The band gaps of 11 crystals of space group R-3 that contain oxygen, calculated at the GLLB-SC level with GPAW 26.7.0, are listed in the table. The crystal structures had been relaxed beforehand with PBEsol. The mean atomic mass column is determined by the formula of each crystal, not by the calculations.

| crystal | mean atomic mass (u) | band gap (eV) |
|---|---|---|
| MgTiBi2O6 | 58.6 | 4.412 |
| GaInO3 | 46.5 | 3.708 |
| Ca3WO6 | 40.0 | 5.737 |
| NaSbO3 | 38.5 | 5.656 |
| Li2NbSbO6 | 32.5 | 5.205 |
| CaCdC2O6 | 27.3 | 6.401 |
| MgCdC2O6 | 25.7 | 6.505 |
| Li8PbO6 | 23.9 | 4.696 |
| Al2O3 | 20.4 | 9.518 |
| Li8SnO6 | 18.0 | 7.135 |
| Li8GeO6 | 14.9 | 7.215 |

As a general tendency, crystals whose band gap is larger have a lower mean atomic mass. One counterexample is found in Ca3WO6, whose band gap is larger than that of Li8PbO6 (5.737 eV against 4.696 eV) while its mean atomic mass is higher (40.0 u against 23.9 u). The upper end of the band gap range is occupied by Al2O3 (9.518 eV) and the lower end by GaInO3 (3.708 eV).

It is not shown by such calculations that all of these crystals can be produced, and several are known only from theory.